# Density and lattice parameter b for a set of crystals of space group Pm that contain tin

All density and lattice parameter b values in the following table come from GFN1-xTB calculations in tblite. The table covers 14 crystals of space group Pm that contain tin.

| crystal | density (g/cm³) | b (Å) |
|---|---|---|
| Ge11Sn5 | 5.4 | 4.2579 |
| SiGe3Sn4 | 5.3 | 4.3291 |
| SiGe2Sn | 4.8 | 4.1653 |
| Si3Ge11Sn2 | 4.7 | 4.1252 |
| Si3Ge12Sn | 4.6 | 4.1000 |
| Si5Sn2Pb | 4.6 | 4.2037 |
| Si4Ge11Sn | 4.4 | 4.0892 |
| Si3Ge4Sn | 4.2 | 4.0918 |
| Si5Ge3SnC3 | 4.1 | 3.6799 |
| Si4SnC3 | 4.1 | 2.8101 |
| Si10GeSn4C | 4.0 | 3.9679 |
| Si5SnC6 | 4.0 | 3.1823 |
| Si6GeSn | 3.2 | 4.0392 |
| Si7Sn | 2.9 | 3.9888 |

A higher density tends to come with a larger lattice parameter b here, although the pattern is not strict. Compare Si4SnC3 with Si7Sn: with density values of 4.1 g/cm³ and 2.9 g/cm³, the density of Si4SnC3 is higher. Its lattice parameter b, however, is smaller, at 2.8101 Å against 3.9888 Å. No crystal in the table has a density above that of Ge11Sn5 (5.4 g/cm³) or below that of Si7Sn (2.9 g/cm³).